We calculated the lattice parameter a, elastic constant C11, shear modulus and maximum zone-centre phonon frequency without LO shift of 10 crystals of space group Fm-3m that contain bromine. The method was PBEsol. The program was VASP 6.6.1. The results are collected in the table below.

```
crystal       a (Å)  C11 (GPa)  shear modulus (GPa)  max. phonon at Γ, no LO shift (cm⁻¹)
Cs2SnBr6    10.8066       16.9                 6.14                                205.87
Ba2NaBrO6    8.1524      163.1                52.21                                655.80
Cs2NaYBr6   11.2259       36.8                 9.25                                201.05
Cs2ZrBr6    10.7970       17.2                 6.13                                224.57
K2SnBr6     10.5266       19.6                 6.54                                213.70
Rb2SnBr6    10.6274       18.8                 6.59                                211.02
KBa2BrO6     8.3970      183.1                38.95                                681.94
Cs2VPbBr6   11.0632       59.4                12.42                                204.79
Cs2PtBr6    10.6187       17.7                 6.59                                231.97
Cs2InAgBr6  10.9151       46.1                10.95                                169.49
```

- There is a tendency in the table. Crystals with a higher elastic constant C11 generally show a higher shear modulus. It holds for most crystals, but not necessarily for all.
- Be careful with this trend. For K2SnBr6, the elastic constant C11 is 19.6 GPa and the shear modulus is 6.54 GPa. For Cs2PtBr6, the elastic constant C11 is 17.7 GPa and the shear modulus is 6.59 GPa. Here the higher elastic constant C11 comes with a shear modulus that is lower.
- Here one element moves down its group: K2SnBr6 6.54 GPa, Rb2SnBr6 6.59 GPa, Cs2SnBr6 6.14 GPa. The shear modulus does not change in one direction only.